**Change in volume per atom and maximum atomic spin moment of point defects in crystals that contain oxygen**

The 8 point defects in crystals that contain oxygen in the following table were each treated with PBE in VASP, and the table shows the calculated change in volume per atom and maximum atomic spin moment.

```
crystal   crystal structure                      defect  change in volume (%)  max. spin moment of an atom (μB)
Mg2Sn3O8             P6_3mc  Li-doped, cell of 26 atoms                   0.8                              0.10
AlGaO3                 C2/m                    16.7% Mg                   0.9                              0.14
YTaO4                  C2/m                      25% Hf                   1.5                              0.36
WMoO6                  P4mm                     16.7% N                   1.2                              0.40
TaVO5                  Pmm2                       10% N                   0.3                              0.44
Li2ZrWO6                 R3                     8.33% N                   1.1                              0.47
NiO               rock salt  In-doped, cell of 32 atoms                   3.7                              1.55
MnHgO3     cubic perovskite                      25% Ag                  -1.0                              2.54
```

The largest change in volume per atom here is that of In-doped NiO, 3.7 %, and the smallest is found for MnHgO3 with 25% Ag, -1.0 %. In this table there is no clear relation between the change in volume per atom and the maximum atomic spin moment.